Computed Young's modulus and elastic constant C33 across crystals of space group P4mm

The values below are Young's modulus and elastic constant C33 of 12 crystals of space group P4mm, computed with PET-OMAD-S as implemented in UPET 0.3.1. The mean atomic mass requires no calculation beyond the formula itself.

| crystal | Young's modulus (GPa) | C33 (GPa) | mean atomic mass (u) |
|---|---|---|---|
| Hf3WCN3 | 351.90 | 586.95 | 97 |
| Al7Cu3Ir2Ru2 | 211.77 | 236.40 | 69 |
| Hf2Si2PBr | 201.26 | 191.56 | 87 |
| Ta2CuRu | 199.19 | 308.02 | 132 |
| Hf2Si2SeS | 197.84 | 175.27 | 87 |
| WSeO6 | 163.57 | 65.98 | 45 |
| Ti2CuAg | 147.90 | 172.63 | 67 |
| Mg2ZnGeS4 | 116.51 | 146.33 | 39 |
| Ti2ZnN2 | 82.63 | 121.49 | 38 |
| Ca2LaPC | 52.48 | 49.53 | 52 |
| CsSc2AsC | 34.62 | 40.25 | 62 |
| CaSc2Sn2 | 28.61 | 41.14 | 73 |

Of all entries, Hf3WCN3 has the highest elastic constant C33, 586.95 GPa, and CsSc2AsC the lowest, 40.25 GPa. As a tendency, the elastic constant C33 grows with the Young's modulus across these crystals. WSeO6 has a higher Young's modulus than Mg2ZnGeS4 (163.57 GPa against 116.51 GPa), yet its elastic constant C33 is lower: 65.98 GPa against 146.33 GPa. For the 3 crystals that contain hafnium, the mean elastic constant C33 comes to 317.93 GPa. The remaining crystals average 131.31 GPa.

Calculations like these do not tell whether every listed crystal can be made. Some have never been made and exist only on paper.